Density and volume per atom of crystals of four elements

The table lists the density and volume per atom of 19 crystals of four elements, calculated with SevenNet-0 in SevenNet. The mean atomic mass is fixed by the formula of each crystal.

```
crystal      structure  density (g/cm³)  mean atomic mass (u)  volume per atom (Å³)
Li2Zn2PN           R3m              4.0                 31.60                  13.0
AlGaCu2O4         Imm2              5.5                 35.97                  10.8
Sr6GeSnO2       P4/mmm              4.6                 74.91                  27.1
HfTa2Nb3N6          Cm             11.3                 75.26                  11.1
InCu2BS4           I-4              4.5                 47.62                  17.6
CdPb2SeS2        P-3m1              7.2                111.65                  25.7
Cd2SiGeO6           R3              6.2                 42.15                  11.3
RbKDy2S4          C2/m              4.4                 72.23                  27.0
YAl2InO6           R32              5.7                 35.37                  10.4
AlGaWO6        P-42_1m              6.7                 41.84                  10.4
GaCd2AuO4         Aem2              7.3                 69.44                  15.8
Zn2CdSnO4           Pm              6.2                 53.23                  14.3
CaZrAl2O6          R32              4.6                 28.13                  10.1
ScAlGa2O6           R3              5.0                 30.74                  10.2
Hf4Ni4Si3Pb      P-43m             10.0                103.35                  17.2
Sc4ZrHfO10        Amm2              4.6                 38.10                  13.8
TaNbV2O8          Immm              6.0                 41.98                  11.7
PdPt3Si3Ge          Pm             11.2                106.07                  15.7
MnCu2SnSe4       I-42m              5.3                 77.08                  24.2
```

Most crystals with a higher mean atomic mass also show a larger volume per atom. An exception appears when HfTa2Nb3N6 is compared with InCu2BS4. With a mean atomic mass of 75.26 u against 47.62 u, HfTa2Nb3N6 has the higher mean atomic mass, while its volume per atom (11.1 Å³) is smaller than that of InCu2BS4 (17.6 Å³). The mean volume per atom is 23.4 Å³ for the 3 crystals that contain sulfur and 14.2 Å³ for the others. A similar mean atomic mass does not imply a similar volume per atom: Sr6GeSnO2 and HfTa2Nb3N6 have mean atomic masses of 74.91 u and 75.26 u but volumes per atom of 27.1 Å³ and 11.1 Å³.